## Computed density of states near the Fermi level, defect formation energy, maximum shift of a host atom and outward shift of the neighbours for a set of point defects in crystals that contain tantalum

Listed below are 9 point defects in crystals that contain tantalum and their density of states near the Fermi level, defect formation energy, maximum shift of a host atom and outward shift of the neighbours, each computed in GPAW with PBEsol.

| crystal | crystal structure | defect | DOS within 0.4 eV of the Fermi level (states/eV per atom) | defect formation energy (eV) | max. shift of a host atom (Å) | mean outward shift of neighbours (Å) |
|---|---|---|---|---|---|---|
| TaVBe2B2 | P-6m2 | B vacancy, cell of 23 atoms | 0.32 | 3.12 | 0.1 | -0.1 |
| TaS2 | – | Ta vacancy, sheet, cell of 35 atoms | 0.37 | 6.24 | 0.1 | 0.0 |
| Ta2NbSi6 | C222 | Ta-on-Si antisite (next to 3 Nb, 9 Si and 2 Ta), cell of 36 atoms | 0.33 | 2.29 | 0.1 | 0.0 |
| LiTa2S4 | – | Ta vacancy, sheet, cell of 27 atoms | 0.34 | 5.11 | 0.2 | 0.0 |
| HfTi2TaSi8 | Pm | Hf-on-Ti antisite (site 2 of 2), cell of 24 atoms | 0.35 | 0.14 | 0.1 | 0.0 |
| ZrTa2C3 | P-3m1 | C vacancy (next to 6 Ta), cell of 23 atoms | 0.30 | 0.76 | 0.1 | 0.1 |
| TaWSi4 | Cmmm | Ta-on-Si antisite (next to 5 Si, 2 Ta and 3 W), cell of 36 atoms | 0.29 | 2.36 | 0.1 | 0.1 |
| TiTa2C3 | Immm | C vacancy (site 2 of 2), cell of 29 atoms | 0.30 | 0.56 | 0.1 | 0.1 |
| ZrTaC2 | Pmm2 | C vacancy (site 3 of 6), cell of 23 atoms | 0.28 | 0.87 | 0.1 | 0.1 |

An inverse relation between density of states near the Fermi level and outward shift of the neighbours is observed: a higher density of states near the Fermi level mostly goes with a smaller outward shift of the neighbours. Compare the Ta vacancy in TaS2 and the B vacancy in TaVBe2B2: the density of states near the Fermi level is higher for the Ta vacancy in TaS2 (0.37 states/eV per atom against 0.32 states/eV per atom), whereas the outward shift of the neighbours of the Ta vacancy in TaS2 is larger (0.0 Å against -0.1 Å). This does not follow the tendency. Of the crystals listed, the Ta vacancy in TaS2 has the highest density of states near the Fermi level, 0.37 states/eV per atom, and the C vacancy in ZrTaC2 has the lowest density of states near the Fermi level, 0.28 states/eV per atom. Neutral defects are considered, with energies referred to the pure elements as the source and sink of atoms.